Results for crystals that contain vanadium: Debye temperature, bulk modulus, volume per atom and Young's modulus

The following table covers 10 crystals that contain vanadium. It shows their calculated Debye temperature, bulk modulus, volume per atom and Young's modulus, obtained with PET-OMat-S in UPET 0.3.1.

<table>
<tr><th>crystal</th><th>structure</th><th>elastic Debye temperature (K)</th><th>bulk modulus (GPa)</th><th>volume per atom (Å³)</th><th>Young's modulus (GPa)</th></tr>
<tr><td>V2Cd2O7</td><td>C2/m</td><td>320</td><td>80.70</td><td>14.9</td><td>67</td></tr>
<tr><td>HfV3C4</td><td>C2/m</td><td>697</td><td>257.37</td><td>9.9</td><td>404</td></tr>
<tr><td>V5MoN6</td><td>P-6m2</td><td>941</td><td>350.92</td><td>8.9</td><td>580</td></tr>
<tr><td>HfNbVMoO8</td><td>P2</td><td>386</td><td>161.96</td><td>13.4</td><td>116</td></tr>
<tr><td>TaVMoO8</td><td>P1</td><td>452</td><td>98.25</td><td>13.8</td><td>136</td></tr>
<tr><td>TiVCo4Sn2</td><td>P4/mmm</td><td>442</td><td>166.24</td><td>13.9</td><td>224</td></tr>
<tr><td>HfVGe2</td><td>R-3m</td><td>250</td><td>130.65</td><td>17.8</td><td>91</td></tr>
<tr><td>V2Ir9W</td><td>R3m</td><td>435</td><td>341.37</td><td>14.3</td><td>499</td></tr>
<tr><td>Hf2VC3</td><td>P2_1/m</td><td>582</td><td>244.50</td><td>11.3</td><td>415</td></tr>
<tr><td>VMoSi4</td><td>Cmme</td><td>705</td><td>186.65</td><td>13.3</td><td>335</td></tr>
</table>

- The Debye temperature is highest for V5MoN6 (941 K) and lowest for HfVGe2 (250 K).
- The Debye temperature and the volume per atom tend to move in opposite directions. A crystal with a higher Debye temperature usually has a smaller volume per atom.
- Not every pair fits. Compare TiVCo4Sn2 (Debye temperature 442 K, volume per atom 13.9 Å³) with HfNbVMoO8 (Debye temperature 386 K, volume per atom 13.4 Å³). The Debye temperature is higher for TiVCo4Sn2, and yet the volume per atom is larger.
- The 3 crystals that contain oxygen have a mean Debye temperature of 386 K. For the rest, the mean is 579 K.